Here are 9 sheets that contain selenium together with their energy above the bulk and electron affinity. These values are calculated, not measured: the method is rVV10, and the program is VASP 6.6.1.

| crystal | form | energy above the bulk (J/m²) | electron affinity (eV) |
|---|---|---|---|
| Al2Se5 | 2 layers | 0.350 | 4.169 |
| SnSe | single layer | 0.527 | 3.548 |
| GeSe | 4 layers | 0.501 | 3.864 |
| Cr2SiGeSe6 | 2 layers | 0.399 | 4.910 |
| GeSnSb4Se8 | 2 layers | 0.406 | 5.085 |
| Hf2TiSe4S2 | 2 layers | 0.408 | 5.485 |
| PbSeO3 | 3 layers | 1.019 | 3.191 |
| ZrSn3Se8 | 2 layers | 0.394 | 5.962 |
| SbSe2 | 4 layers | 0.508 | 4.345 |

Now compare electron affinity with energy above the bulk. On the whole, the crystals with a larger electron affinity are the ones whose energy above the bulk is lower. A departure from this is found for Hf2TiSe4S2 and Al2Se5. Although the electron affinity of Hf2TiSe4S2 is larger (5.485 eV versus 4.169 eV), its energy above the bulk is higher (0.408 J/m² versus 0.350 J/m²). If we sort by energy above the bulk, PbSeO3 comes out on top with 1.019 J/m² and Al2Se5 ends up last with 0.350 J/m².